This page lists the defect formation energy, outward shift of the neighbours and maximum shift of a host atom of 7 point defects in crystals that contain tellurium. I calculated all values with PBEsol in Quantum ESPRESSO.

```
crystal       crystal structure                                            defect  defect formation energy (eV)  mean outward shift of neighbours (Å)  max. shift of a host atom (Å)
Cd3HgTe2Se2                P3m1        Cd vacancy (site 3 of 3), cell of 31 atoms                           2.4                                 −0.18                          0.369
Pb3TeSe2                   P2/m                      Te vacancy, cell of 23 atoms                           1.8                                 −0.17                          0.194
ZrSiTe                   P4/nmm                      Zr vacancy, cell of 23 atoms                           4.3                                 −0.07                          0.135
Hg6Te5S                    P3m1  S-on-Hg antisite (site 1 of 6), cell of 36 atoms                           2.0                                 −0.03                          0.573
Na4Ag4Te2SeS               I4mm               Se-on-Ag antisite, cell of 24 atoms                           1.1                                  0.01                          0.691
Zn3TeSeS                   P3m1                Te-on-S antisite, cell of 24 atoms                           0.8                                  0.20                          0.229
Li3TlTe3                  Pm-3m                      Te vacancy, cell of 27 atoms                          −0.2                                  0.20                          0.292
```

I see a general tendency for a higher defect formation energy to go with a smaller outward shift of the neighbours. The Zr vacancy in ZrSiTe does not fit the trend. Compared with the Cd vacancy in Cd3HgTe2Se2, its defect formation energy is higher (4.3 eV against 2.4 eV), while its outward shift of the neighbours is larger (−0.07 Å against −0.18 Å). For the defects, I used the neutral state and the pure elements as the source and sink of atoms.